Data on Poisson's ratio and elastic constant C12 for crystals of space group R3m

This table contains calculated Poisson's ratio and elastic constant C12 for 9 crystals of space group R3m. Method: PET-OMat-S+D3(BJ). Program: UPET.

```
crystal    Poisson's ratio  C12 (GPa)
TaVMo2O11            0.296         73
NiICl                0.286         34
BiSbTe3              0.286         19
Zr2BrN2Cl            0.307         75
MnBiSbTe4            0.286         24
Hf2BrN2Cl            0.355         84
ScAlIn2N4            0.252        132
GaAlSb2              0.257         31
Ti2BrN2Cl            0.358         69
```

Of all entries, Ti2BrN2Cl has the highest Poisson's ratio, 0.358, and ScAlIn2N4 the lowest Poisson's ratio, 0.252. Sorting the entries by elastic constant C12 does not bring the Poisson's ratio into any clear order. In Ti2BrN2Cl 0.358, Zr2BrN2Cl 0.307, Hf2BrN2Cl 0.355, where one element is replaced by members further down its group, the Poisson's ratio rises at some steps and falls at others.

Calculations of this kind do not show whether all of these crystals can be made. Some exist only on paper.